Below are the maximum zone-centre phonon frequency without LO shift, elastic constant C12, volume per atom and elastic constant C13 of 16 crystals that contain oxygen. The values come from MACE-MPA-0+D3(BJ) calculations done in MACE, not from measurement.

```
crystal    structure  max. phonon at Γ, no LO shift (cm⁻¹)  C12 (GPa)  volume per atom (Å³)  C13 (GPa)
Na2TaNbO6        R-3                                 926.5       84.7                  12.0       87.2
Ta2AgBiO7     P4/mmm                                 888.6      -22.2                  14.8       30.5
TaNbAg2O6        R-3                                 886.0      121.0                  12.3      136.3
Li2TaVO6         R-3                                 857.6       74.4                  10.0      100.8
CaZrAl2O6     P4/mmm                                 842.6      118.2                   9.8      109.8
GeO2          rutile                                 794.4      159.1                   9.6      147.9
BaCaSn2O6     P4/mmm                                 774.0       89.3                  13.8       79.4
Sr2ZrPbO6     P4/mmm                                 746.4      112.5                  15.0       68.5
AgIO4          I-42m                                 746.3       36.1                  16.4       13.4
LaScAl2O6         R3                                 739.1      135.8                  10.5       90.9
Sr3HfSnO7       I4mm                                 716.8       56.2                  14.5       79.2
BaSrPt2O6      P-6m2                                 592.1       59.0                  15.0       32.6
LaIn2PO6       P-3m1                                 567.4      130.2                  14.4       85.8
ScBiSO2         I4mm                                 535.5       69.6                  15.3       40.8
ZnPb3O4         I4mm                                 502.4       18.4                  18.7       24.8
NaCoO2          R-3m                                 459.0       81.9                   9.6       59.5
```

As a rule, the elastic constant C13 tends to be higher where the elastic constant C12 is higher. An example that does not fit is Sr2ZrPbO6, whose elastic constant C12 (112.5 GPa) is higher than that of Li2TaVO6 (74.4 GPa), although its elastic constant C13 (68.5 GPa) is lower than that of Li2TaVO6 (100.8 GPa). A further exception is AgIO4 compared with Ta2AgBiO7. The elastic constant C12 of AgIO4 is higher (36.1 GPa versus -22.2 GPa), while its elastic constant C13 is lower (13.4 GPa versus 30.5 GPa).